Calculations with PBEsol in VASP gave the effective hole mass and band gap of the 11 crystals of space group Cm listed here.

```
crystal         hole mass (mₑ)  band gap (eV)
Al2Ga3N5                   0.5           2.55
Ga7As2P3N2                 0.1           0.43
LuAl2InO6                  3.4           3.04
Sc4Al3GaIn2N10             0.6           0.86
Zn3HgS4                    0.4           1.13
K4AgAuBiSb                 1.2           1.01
AlInB2N4                   1.0           0.95
Ge3Te2S                    0.1           0.44
Zn2Cd2Te3S                 0.2           0.48
Al2InSb3                   0.1           0.63
Al3Ga3InSb7                0.1           0.46
```

Crystals with a larger effective hole mass tended to have a larger band gap as well. Compared with Zn3HgS4, Sc4Al3GaIn2N10 had a larger effective hole mass, 0.6 mₑ against 0.4 mₑ, but a smaller band gap, 0.86 eV against 1.13 eV, contrary to the tendency. Of the crystals listed, LuAl2InO6 had the largest band gap, 3.04 eV, and Ga7As2P3N2 had the smallest band gap, 0.43 eV.